Calculated density and volume per atom of crystals that contain oxygen

This table gives calculated values, not measured ones: the density and volume per atom of 8 crystals that contain oxygen, obtained with CHGNet 0.3.0 in the chgnet package.

```
crystal           structure  density (g/cm³)  volume per atom (Å³)
Si2SnO6                C222            2.962                16.876
V2CuO6                 C2/m            3.800                12.695
Li2NbVO6                 R3            4.028                10.460
CuO2                  Fd-3m            4.478                11.809
Si3GeO8                 R-3            5.001                 7.883
BaCeO3     cubic perovskite            6.048                17.872
LiHf2FeO6              Amm2            6.167                13.887
InAg2SbO5              P4mm            6.521                15.061
```

Across these crystals, knowing the density tells little about the volume per atom. Density is the mean atomic mass divided by the volume per atom. With the mass in u and the volume in Å³, multiplying by 1.6605 gives the density in g/cm³. The largest volume per atom belongs to BaCeO3 (17.872 Å³), the smallest to Si3GeO8 (7.883 Å³).